**Point defects in crystals that contain titanium: maximum shift of a host atom and defect formation energy**

Below are 15 point defects in crystals that contain titanium with their maximum shift of a host atom and defect formation energy, all computed with PBEsol using GPAW.

| crystal | crystal structure | defect | max. shift of a host atom (Å) | defect formation energy (eV) |
|---|---|---|---|---|
| ZrTiO4 | Pmc2_1 | O vacancy (next to 2 Zr), cell of 23 atoms | 0.509 | 6.4 |
| RbKTiCl6 | F-43m | K-on-Rb antisite, cell of 36 atoms | 0.025 | 0.1 |
| TiPtGe | I-4m2 | Ge interstitial, +0.8% biaxial strain in the (001) plane, cell of 25 atoms | 2.274 | 2.0 |
| LiTi2S4 | spinel | Ti vacancy, cell of 27 atoms | 0.205 | 4.4 |
| Li5TiP3 | C2/c | Li-on-Ti antisite, cell of 36 atoms | 0.236 | 3.5 |
| Ti3Al8Mo | Amm2 | C interstitial, cell of 37 atoms | 0.099 | 0.2 |
| TiAl2Cu | P4/mmm | Al-on-Ti antisite, cell of 32 atoms | 0.131 | 0.4 |
| TiAl4Mo | Amm2 | Al vacancy (site 2 of 4), −1% biaxial strain in the (010) plane, cell of 35 atoms | 0.162 | 1.5 |
| TiH2 | fluorite | Ti vacancy, cell of 47 atoms | 0.046 | 2.5 |
| Ti4AlAsC2 | P-6m2 | Al-on-As antisite, cell of 32 atoms | 0.066 | 1.0 |
| HfTiMo2N2 | Pm | B interstitial, cell of 25 atoms | 0.131 | 0.6 |
| TiSi3C4 | Pmm2 | Ti vacancy, cell of 31 atoms | 0.881 | 6.4 |
| TiWSi4 | F222 | Si vacancy (next to 9 Si, 3 Ti and 2 W), cell of 35 atoms | 0.162 | 1.7 |
| TiSi2GeO8 | Immm | Si vacancy, cell of 35 atoms | 0.346 | 13.9 |
| TiSiC2 | P3m1 | Ti-on-Si antisite, cell of 36 atoms | 0.168 | -0.5 |

A higher defect formation energy generally goes with a larger maximum shift of a host atom here, though not in every case. An exception: the Ti vacancy in TiH2 has a higher defect formation energy than the Ti-on-Si antisite in TiSiC2 (2.5 eV against -0.5 eV), yet its maximum shift of a host atom is smaller (0.046 Å against 0.168 Å). Mean defect formation energy: 5.4 eV for the 4 crystals that contain silicon, 2.1 eV for the remaining ones. The Si vacancy in TiSi2GeO8 has the highest defect formation energy in the table (13.9 eV), and the Ti-on-Si antisite in TiSiC2 has the lowest defect formation energy (-0.5 eV).